Volume per atom and density in a set of crystals of space group I-4m2

For 15 crystals of space group I-4m2, the volume per atom and density were obtained from PET-MAD-S 1.6 calculations carried out with UPET 0.3.1, and the results are collected in the following table. The mean atomic mass is not a result of the calculations but follows directly from the chemical formula.

```
crystal	volume per atom (Å³)	mean atomic mass (u)	density (g/cm³)
BaAgRhAs2	22.62	99.59	7.311
GaSb	23.44	95.74	6.783
Y2GaInN4	13.01	52.30	6.673
Cd3Hg2Te5	35.33	137.64	6.469
GeSn3C2	19.65	75.46	6.377
GeBiSbSe4	27.20	102.75	6.274
In2SnSe4	26.46	94.89	5.956
Ga2BAs3	19.45	62.50	5.336
In3SbP2	28.56	88.03	5.118
Zn2CdSeS2	22.45	64.38	4.761
Ga2In3P5	23.43	63.88	4.528
Al2GaAsN2	14.05	37.77	4.465
Na2AlIn	22.54	46.95	3.458
Si4Sn	22.79	46.21	3.367
Si2C	12.81	22.73	2.946
```

A higher mean atomic mass is usually accompanied by a larger volume per atom in this table. An exception is GeSn3C2 compared with Si4Sn. Its mean atomic mass is higher: 75.46 u versus 46.21 u. Its volume per atom is smaller: 19.65 Å³ versus 22.79 Å³. Among the crystals in the table, Cd3Hg2Te5 has the largest volume per atom, at 35.33 Å³, while Si2C has the smallest, at 12.81 Å³. Splitting the table into the 5 crystals that contain gallium and the remainder gives mean volumes per atom of 18.68 Å³ and 24.04 Å³, respectively. Whether each of these crystals can actually be made is not settled by such calculations, and some are known only on paper.